## The gap between filled and empty levels and outward shift of the neighbours of point defects in crystals that contain platinum from calculation

For 7 point defects in crystals that contain platinum, the gap between filled and empty levels and outward shift of the neighbours were computed with VASP using PBEsol. The values are collected in the table below.

```
crystal    crystal structure                                     defect  gap between filled and empty levels (eV)  mean outward shift of neighbours (Å)
Li2PtH4               I4/mmm               Pt vacancy, cell of 27 atoms                                       1.0                                 −0.41
InAgPt3O8                R3m  O vacancy (site 2 of 4), cell of 25 atoms                                       0.1                                 −0.06
HfPtSi                  Pnma               Pt vacancy, cell of 23 atoms                                       0.0                                 −0.04
KPt2S3                  R-3m         Pt-on-S antisite, cell of 24 atoms                                       1.1                                  0.03
TiPtSn          half-Heusler        Pt-on-Sn antisite, cell of 24 atoms                                       0.0                                  0.04
PtSnS4                  Imma         S-on-Pt antisite, cell of 24 atoms                                       0.7                                  0.06
PtS2                       –  S-on-Pt antisite, sheet, cell of 36 atoms                                       0.8                                  0.07
```

In this set, knowing the gap between filled and empty levels of a crystal says little about its outward shift of the neighbours. Averaged over the 3 crystals that contain sulfur, the outward shift of the neighbours is 0.05 Å, whereas the others average −0.12 Å.